# Elastic constant C11 and Young's modulus of crystals that contain tin, calculated values

For this sheet I ran PBEsol calculations in Quantum ESPRESSO 7.5 on 9 crystals that contain tin. The table gives the resulting elastic constant C11 and Young's modulus. I obtained the mean atomic mass from the formula of each crystal, not from the calculations.

```
crystal	structure	C11 (GPa)	mean atomic mass (u)	Young's modulus (GPa)
HfSnSe	P4/nmm	172.7	125.39	143
PtSn	NiAs type	187.6	156.90	129
AgAuSn	I4/mmm	121.0	141.18	70
SnO	rock salt	166.6	67.35	66
Ge2SnPb	P-4m2	80.3	117.79	60
ZrPdSn	half-Heusler	203.6	105.45	161
SnNF	half-Heusler	371.0	50.57	205
ZnAg2SnS4	I-42m	78.0	66.01	51
MgAgPdSn	F-43m	114.3	89.33	74
```

In most cases, the crystal with the higher elastic constant C11 also has the higher Young's modulus. One counterexample is SnO compared with MgAgPdSn. Its elastic constant C11 is higher (166.6 GPa versus 114.3 GPa), while its Young's modulus is lower (66 GPa versus 74 GPa).

I average the Young's modulus separately: 65 GPa for the 3 crystals that contain silver, and 127 GPa for the rest. I find the highest Young's modulus for SnNF (205 GPa) and the lowest for ZnAg2SnS4 (51 GPa).